# Calculated density of states near the Fermi level and work function of films with (100) faces that contain silicon

All density of states near the Fermi level and work function values in the following table come from r2SCAN calculations in GPAW 26.7.0. The table covers 12 films with (100) faces that contain silicon. I took crystal structures that had already been relaxed with PBE.

| crystal | crystal structure | film | DOS within 0.2 eV of the Fermi level (states/eV per atom) | work function (eV) |
|---|---|---|---|---|
| LaAu2Si2(100) | I4/mmm | 8.8 Å | 0.5 | 4.027 |
| Ni2RuSi6(100) | I4/mmm | 7.8 Å | 0.4 | 4.845 |
| WMoSi2As2(100) | – | 8 Å, As at the surface | 0.7 | 4.897 |
| NiSi(100) | Pnma | 10.3 Å | 0.4 | 4.917 |
| LaRuSi3(100) | I4mm | 8.5 Å | 0.4 | 3.970 |
| TiSi(100) | Pnma | 13.1 Å | 0.5 | 2.915 |
| TiCoSi(100) | Pnma | 12.2 Å | 0.9 | 4.887 |
| NiRuSi4(100) | C2/m | 6.3 Å | 0.5 | 5.144 |
| HfCo2Si2(100) | I4/mmm | 9.3 Å | 0.8 | 4.642 |
| WSiGe(100) | – | 8 Å, Ge at the surface | 0.5 | 4.925 |
| IrSi(100) | Pnma | 11.1 Å | 0.6 | 5.018 |
| VReSi4(100) | C2/m | 15.4 Å | 0.4 | 4.589 |

Of all entries, NiRuSi4(100) has the largest work function, at 5.144 eV, and TiSi(100) the smallest, at 2.915 eV. Density of states near the Fermi level does not follow work function here in any way I can make out. I find WMoSi2As2(100) and NiSi(100) nearly matched in work function (4.897 eV, 4.917 eV), while their density of states near the Fermi level values (0.7 states/eV per atom, 0.4 states/eV per atom) are clearly different.